### Table of formation energy and net spin moment per atom for crystals that contain iron

Here we give the formation energy and net spin moment per atom of 14 crystals that contain iron. The values come from PBEsol calculations in Quantum ESPRESSO 7.5. The mean atomic mass needs no calculation. The formula fixes it.

| crystal | structure | formation energy (eV/atom) | mean atomic mass (u) | net moment per atom (μB) |
|---|---|---|---|---|
| Fe3O4 | I4_1md | -1.26 | 33 | 0.0 |
| Fe2AsO5 | I4_1/amd | -1.18 | 33 | 0.0 |
| La4FeCo3Si4 | I-42m | -0.70 | 75 | 0.0 |
| Li3FeN2 | Ibam | -0.50 | 17 | 0.1 |
| MnAlFe2 | Heusler | -0.19 | 48 | 0.5 |
| SrFeO3 | cubic perovskite | -2.13 | 38 | 0.7 |
| Fe5SnN6 | C2/m | 0.23 | 40 | 1.0 |
| Fe2Ni5Pt | Pmm2 | -0.12 | 75 | 1.2 |
| MnFe2Ni9 | Cmmm | -0.10 | 58 | 1.2 |
| AlFeCo2 | Heusler | -0.36 | 50 | 1.2 |
| MnFeCoNi5 | Pmm2 | -0.07 | 58 | 1.3 |
| Mn2Fe3Ni4Pt3 | Pm | -0.11 | 91 | 1.5 |
| Fe2NiPt | Cmmm | -0.12 | 91 | 1.6 |
| FeCo3 | Cu3Au type | 0.02 | 58 | 1.9 |

The table shows a trend. When the net spin moment per atom is larger, the formation energy is mostly higher too. Among the departures from this tendency is Fe2NiPt. Its net spin moment per atom of 1.6 μB exceeds the 1.0 μB of Fe5SnN6, whereas its formation energy (-0.12 eV/atom) is lower than the 0.23 eV/atom found for Fe5SnN6.